# Density of states near the Fermi level, volume per atom, Fermi velocity and formation energy across crystals that contain carbon

The table lists density of states near the Fermi level, volume per atom, Fermi velocity and formation energy for 6 crystals that contain carbon. We compute every value with r2SCAN, running GPAW.

```
crystal            DOS within 0.2 eV of the Fermi level (states/eV per atom)  volume per atom (Å³)  mean Fermi velocity (×10⁵ m/s)  formation energy (eV/atom)
WC (zinc blende)                                                        0.50                12.768                           4.476                        0.42
TaWSiC (R3m)                                                            0.70                13.525                           4.336                       -0.12
Hf2TaC (Imm2)                                                           0.78                16.668                           2.719                       -0.15
NbC (zinc blende)                                                       0.43                14.027                           5.937                       -0.18
TiVC2 (P4/mmm)                                                          0.42                 9.536                           4.505                       -0.78
ZrTaC2 (P4/mmm)                                                         0.27                11.970                           7.949                       -0.91
```

The volume per atom runs from 9.536 Å³ for TiVC2 up to 16.668 Å³ for Hf2TaC. When the volume per atom goes up, the density of states near the Fermi level mostly goes up with it. Not every pair follows it. NbC has a volume per atom of 14.027 Å³ and WC one of 12.768 Å³, but the density of states near the Fermi level of NbC is 0.43 states/eV per atom, which is lower than the 0.50 states/eV per atom of WC.